**Computed density, mean nearest-neighbour distance and formation energy for crystals that contain germanium**

Below are density, mean nearest-neighbour distance and formation energy for 10 crystals that contain germanium. All numbers come from our own PBE calculations in GPAW 26.7.0.

| crystal | density (g/cm³) | mean nearest-neighbour distance (Å) | formation energy (eV/atom) |
|---|---|---|---|
| Si3GeO8 (Immm) | 4.6 | 1.80 | -2.28 |
| Si5Ge3C4 (P3m1) | 3.8 | 2.01 | 0.76 |
| NiIrRu2Ge2 (P-4m2) | 11.6 | 2.45 | -0.03 |
| Si3Ge3Sn2 (P3m1) | 4.4 | 2.47 | 0.10 |
| Ge11Sn (Cm) | 5.1 | 2.51 | 0.02 |
| Ge11Pb (P3m1) | 5.5 | 2.52 | 0.09 |
| Si5Ge3Pb4 (P3m1) | 5.9 | 2.54 | 0.33 |
| Zr2Si3Ge (C2/m) | 5.5 | 2.59 | -0.66 |
| GeSn (P-6m2) | 5.3 | 2.60 | 0.04 |
| In3Ge2 (C2/m) | 6.7 | 3.07 | 0.15 |

The formation energy does not follow the mean nearest-neighbour distance in any clear way here. The formation energy spans from -2.28 eV/atom for Si3GeO8 to 0.76 eV/atom for Si5Ge3C4.